# Table of minimum optical phonon frequency and mean nearest-neighbour distance for crystals that contain oxygen

This entry recorded the minimum optical phonon frequency and mean nearest-neighbour distance of 6 crystals that contain oxygen. All values were calculated at the r2SCAN level with VASP.

```
crystal,min. optical phonon at Γ (cm⁻¹),mean nearest-neighbour distance (Å)
TiSiO4 (F-43m),-38,1.649
NbInO4 (P2/c),119,1.955
CrAgO2 (R-3m),91,2.021
CaAlPO (P6_3mc),98,2.052
KAs4IO6 (P6/mmm),42,2.077
Sr3SnO (Pm-3m),81,2.790
```

Of the crystals listed, Sr3SnO had the largest mean nearest-neighbour distance, 2.790 Å, and TiSiO4 had the smallest mean nearest-neighbour distance, 1.649 Å. The minimum optical phonon frequency of a crystal here gave no useful indication of its mean nearest-neighbour distance.

The phonon frequencies in the table were recorded with imaginary values shown as negative ones. Any such value indicated that the structure was unstable in this form.